Calculations with LDA in SIESTA gave the electron affinity, ionisation energy and band gap of 9 films with (0001) faces, which are collected in the table. Structural relaxation had been carried out earlier with PBEsol, not with the method of these calculations.

| crystal | crystal structure | film | electron affinity (eV) | ionisation energy (eV) | band gap (eV) |
|---|---|---|---|---|---|
| Ge15P2N18(0001) | – | 8 Å, P at the surface | 4.976 | 5.842 | 0.87 |
| InCu3O2(0001) | R-3m | 6.5 Å | 4.094 | 5.010 | 0.92 |
| GaInO3(0001) | R-3 | 4.7 Å | 4.247 | 5.638 | 1.39 |
| Si3N4(0001) | P6_3/m | 5.8 Å | 4.096 | 6.368 | 2.27 |
| TiZnO3(0001) | R-3 | 4.6 Å | 3.319 | 6.145 | 2.83 |
| Ga2O3(0001) | R-3c | 9.0 Å | 4.397 | 7.239 | 2.84 |
| ScInO3(0001) | R-3 | 19.2 Å | 3.552 | 6.576 | 3.02 |
| SiO2(0001) | P3_221 | 5.5 Å | 4.975 | 8.566 | 3.59 |
| MgGeO3(0001) | R-3 | 18.3 Å | 2.236 | 5.967 | 3.73 |

The band gap ranges from 0.87 eV for Ge15P2N18(0001) to 3.73 eV for MgGeO3(0001). In general, the ionisation energy is higher where the band gap is larger. An exception is found in MgGeO3(0001) and Ga2O3(0001): the band gap of MgGeO3(0001) is larger (3.73 eV against 2.84 eV), but its ionisation energy of 5.967 eV is lower than the 7.239 eV of Ga2O3(0001).